## Table of band gap, electron affinity and ionisation energy for sheets that contain chlorine

Below you will find 7 sheets that contain chlorine, each with its band gap, electron affinity and ionisation energy as calculated in GPAW with LDA. The structures were not relaxed with the same method. That step had been done with rev-vdW-DF2 beforehand.

```
crystal                   form  band gap (eV)  electron affinity (eV)  ionisation energy (eV)
Ag2ReCl6              2 layers          0.393                   5.879                   6.272
NiCl2                 4 layers          0.606                   5.934                   6.540
CoIrCl6           single layer          0.968                   5.511                   6.479
MnCl2                 2 layers          1.210                   5.109                   6.319
CrCl3             single layer          1.551                   5.108                   6.659
PbCl2     parallel, Cl over Cl          2.827                   4.405                   7.233
MgCl2             single layer          5.809                   2.607                   8.417
```

The band gap ranges from 0.393 eV for Ag2ReCl6 up to 5.809 eV for MgCl2. On the whole, the band gap goes down as the electron affinity goes up: where the electron affinity is larger, the band gap is mostly smaller. An example that does not fit is NiCl2, whose electron affinity of 5.934 eV is larger than the 5.879 eV of Ag2ReCl6, while its band gap, at 0.606 eV, is larger than the 0.393 eV of Ag2ReCl6.